The table collects calculated band gap, static permittivity, birefringence and mean nearest-neighbour distance for 8 crystals of four elements. The method was LDA, and the program VASP 6.6.1.

```
crystal    structure  band gap (eV)  static relative permittivity  birefringence, extraordinary less ordinary index  mean nearest-neighbour distance (Å)
Li2ZrMoO6        R-3          2.106                         131.6                                              0.07                                1.929
La2ScAlO6        R-3          4.377                          31.2                                             -0.07                                2.008
La2LuAlO6        R-3          4.193                          31.5                                             -0.10                                2.021
Sr2ZrPdO6      Fm-3m          1.479                          28.8                                              0.00                                2.123
Cs2LiYF6       Fm-3m          7.752                           9.0                                              0.00                                2.301
Cs2NaYF6       Fm-3m          7.359                           8.4                                              0.00                                2.346
Cs2KYF6        Fm-3m          6.824                          20.0                                              0.00                                2.389
Mg3CdSe3S        R3m          2.025                           7.7                                             -0.02                                2.490
```

The birefringence ranges from -0.10 for La2LuAlO6 to 0.07 for Li2ZrMoO6. There is no obvious connection here between band gap and birefringence.